# Ionisation energy and band gap of films with (110) faces that contain arsenic

This table contains calculated values of ionisation energy and band gap for 7 films with (110) faces that contain arsenic. All calculations were done in SIESTA 5.4.2 using WC. Structural relaxation had been carried out beforehand with PBEsol.

| crystal | crystal structure | film | ionisation energy (eV) | band gap (eV) |
|---|---|---|---|---|
| In2AsP(110) | – | 9 Å, P at the surface | 5.072 | 1.00 |
| InAs(110) | – | 9 Å, As at the surface | 4.899 | 0.96 |
| MgSiAs2(110) | I-42d | 8.4 Å | 5.095 | 0.88 |
| AlAs(110) | zinc blende | 18.1 Å | 5.265 | 0.88 |
| In2SbAs(110) | – | 9 Å, Sb at the surface | 4.389 | 0.73 |
| In2AsN(110) | – | 9 Å, N at the surface | 4.790 | 0.21 |
| TiRhAs(110) | – | 8 Å, As at the surface | 3.991 | 0.17 |

There is a tendency for the band gap to be larger in crystals whose ionisation energy is higher. The trend is broken by AlAs(110) and In2AsP(110). With 5.265 eV, AlAs(110) has a higher ionisation energy than In2AsP(110) with 5.072 eV, but the band gap of AlAs(110) (0.88 eV) is smaller than that of In2AsP(110) (1.00 eV). The band gap is largest for In2AsP(110) (1.00 eV) and smallest for TiRhAs(110) (0.17 eV).